Here we compare 7 crystals of space group C2/m that contain sulfur by their longitudinal speed of sound, Debye temperature and lattice parameter c. Every value comes from a MACE-MPA-0+D3(BJ) calculation in MACE.

| crystal | longitudinal speed of sound (km/s) | elastic Debye temperature (K) | c (Å) |
|---|---|---|---|
| Sb4Te3S3 | 2.80 | 158 | 6.8688 |
| Bi2Sb2Te5S | 2.87 | 166 | 7.3467 |
| ZrHfSn2S8 | 4.33 | 274 | 7.1887 |
| HfTiSn2S8 | 4.62 | 300 | 7.0031 |
| Mg2ZnCdSe2S2 | 5.11 | 357 | 6.5680 |
| Ca6Si2SO | 5.89 | 369 | 6.9715 |
| LiNbSO | 6.32 | 489 | 5.3202 |

No crystal here has a Debye temperature above that of LiNbSO, 489 K, and none falls below that of Sb4Te3S3, 158 K. Ordered by Debye temperature, the crystals fall in exactly the same sequence as when ordered by longitudinal speed of sound, without a single exception.